Crystals of four elements: effective electron mass and band gap

This table contains calculated values of effective electron mass and band gap for 9 crystals of four elements. The calculations used r2SCAN+rVV10 and were carried out in VASP. Structural relaxation was performed separately, with r2SCAN. The calculations leave open whether every crystal here can be made. Several may exist only on paper.

<table>
<tr><th>crystal</th><th>structure</th><th>electron mass (mₑ)</th><th>band gap (eV)</th></tr>
<tr><td>LuYSi2O7</td><td>C2/m</td><td>0.503</td><td>5.239</td></tr>
<tr><td>SrCaZr2O6</td><td>Imm2</td><td>0.729</td><td>4.240</td></tr>
<tr><td>BaSr2Zr3O9</td><td>P4/mmm</td><td>0.513</td><td>3.782</td></tr>
<tr><td>Zr2HfPb3O9</td><td>P3m1</td><td>0.359</td><td>3.465</td></tr>
<tr><td>LaAl2BiO6</td><td>P4/mmm</td><td>0.432</td><td>3.437</td></tr>
<tr><td>Sr3ZrSn2O9</td><td>Cmmm</td><td>0.329</td><td>3.368</td></tr>
<tr><td>SiGe2SnO8</td><td>Pm</td><td>0.281</td><td>2.570</td></tr>
<tr><td>HfSiGe2O8</td><td>Pm</td><td>0.453</td><td>2.516</td></tr>
<tr><td>Ba3TiSn2O9</td><td>P4/mmm</td><td>0.265</td><td>2.076</td></tr>
</table>

In general, where the effective electron mass is larger, the band gap is larger too. The tendency does not hold for HfSiGe2O8 compared with Zr2HfPb3O9. Although the effective electron mass of HfSiGe2O8 is larger (0.453 mₑ against 0.359 mₑ), its band gap, 2.516 eV, is smaller than the 3.465 eV of Zr2HfPb3O9.

Of the crystals in the table, 3 contain tin. Their mean effective electron mass is 0.292 mₑ, compared with 0.498 mₑ for the others. The largest effective electron mass in the table belongs to SrCaZr2O6 (0.729 mₑ), the smallest to Ba3TiSn2O9 (0.265 mₑ). The effective electron mass is almost equal for LuYSi2O7 (0.503 mₑ) and BaSr2Zr3O9 (0.513 mₑ). The band gap, however, differs clearly: 5.239 eV against 3.782 eV.